The table lists the formation energy, density and lattice parameter a of 12 crystals of space group R3m that contain arsenic, calculated with vdW-DF-C09 in SIESTA. Unlike the other columns, the mean atomic mass was derived from the chemical formula rather than from the calculations.

| crystal | mean atomic mass (u) | formation energy (eV/atom) | density (g/cm³) | a (Å) |
|---|---|---|---|---|
| Ga2In2Sb3As | 101.16 | -0.0734 | 5.4 | 4.43 |
| GaIn3Sb2As2 | 100.94 | -0.1081 | 5.5 | 4.43 |
| GaIn4Sb2As3 | 99.73 | -0.1107 | 5.4 | 4.41 |
| AlInSbAs | 84.62 | -0.1493 | 4.8 | 4.33 |
| In5As2P3 | 81.69 | -0.1661 | 5.0 | 4.25 |
| SbAsTe2Se | 106.17 | -0.1362 | 6.2 | 4.12 |
| Ga2In2AsP3 | 67.12 | -0.2416 | 4.6 | 4.08 |
| Ga8SbAs2P5 | 61.52 | -0.2955 | 4.6 | 3.98 |
| GeSbAsSe4 | 83.60 | -0.0782 | 5.9 | 3.96 |
| Al5As2P3 | 37.77 | -0.5394 | 2.9 | 3.95 |
| Ga2In2AsN3 | 60.75 | -0.2262 | 6.1 | 3.58 |
| AlSbAsP | 63.66 | 0.1174 | 4.4 | 3.49 |

On the whole, the lattice parameter a and the mean atomic mass rose together: crystals whose lattice parameter a was larger mostly also had a higher mean atomic mass. An exception was GaIn4Sb2As3, whose lattice parameter a of 4.41 Å exceeded the 4.12 Å of SbAsTe2Se, while its mean atomic mass of 99.73 u was lower than the 106.17 u of SbAsTe2Se. Grouping the crystals showed that the 7 that contain indium had an average lattice parameter a of 4.22 Å, while the remaining ones had an average of 3.90 Å. Although the lattice parameter a of GeSbAsSe4 (3.96 Å) was close to that of Al5As2P3 (3.95 Å), the mean atomic mass differed markedly, at 83.60 u against 37.77 u.